### Table of work function and density of states near the Fermi level for films with (001) faces that contain copper

This table covers 7 films with (001) faces that contain copper. For each crystal it gives work function and density of states near the Fermi level, as calculated with PBE in GPAW. These calculations start from structures relaxed with PBEsol.

| crystal | crystal structure | film | work function (eV) | DOS within 0.2 eV of the Fermi level (states/eV per atom) |
|---|---|---|---|---|
| Mg2Al3Cu2Ge(001) | – | 14 Å, Ge at the surface | 4.518 | 0.302 |
| AlCu3Sn(001) | – | 8 Å, Sn at the surface | 4.303 | 0.303 |
| MgAl2Cu(001) | Cmcm | 14.2 Å | 4.266 | 0.357 |
| ZnAlCu3(001) | – | 8 Å, Zn at the surface | 4.194 | 0.364 |
| Mg2Al3CdCu2(001) | – | 14 Å, Cd at the surface | 4.019 | 0.401 |
| AlInCu3(001) | – | 8 Å, In at the surface | 4.177 | 0.423 |
| CoCu(001) | Pmmn | 5.0 Å | 3.836 | 1.045 |

The table shows a tendency. As the work function grows, the density of states near the Fermi level mostly falls. One exception is AlInCu3(001). Its work function of 4.177 eV exceeds the 4.019 eV of Mg2Al3CdCu2(001). Its density of states near the Fermi level, 0.423 states/eV per atom, is nevertheless higher than the 0.401 states/eV per atom of Mg2Al3CdCu2(001).